We calculated the band gap and basal-plane lattice thermal conductivity at 300 K of 9 crystals that contain sulfur with r2SCAN+D3(BJ), using VASP, and collected the results in the table below.

```
crystal  structure  band gap (eV)  basal-plane lattice thermal conductivity at 300 K (W/(m K))
ZrS2     CdI2 type            1.2                                                           18
HfS2          R-3m            1.3                                                           18
HfS2     CdI2 type            1.4                                                           19
BeS          P-3m1            4.0                                                          101
ZrHf2S6      P-31m            1.3                                                           13
Zr2HfS6      P-31m            1.2                                                           12
BS           P-3m1            2.3                                                          226
WS2       P6_3/mmc            1.1                                                          198
MoSeS        P-6m2            0.7                                                           69
```

Within this set of crystals, the band gap showed no clear dependence on the basal-plane lattice thermal conductivity at 300 K. The extremes of the basal-plane lattice thermal conductivity at 300 K were 226 W/(m K) for BS and 12 W/(m K) for Zr2HfS6.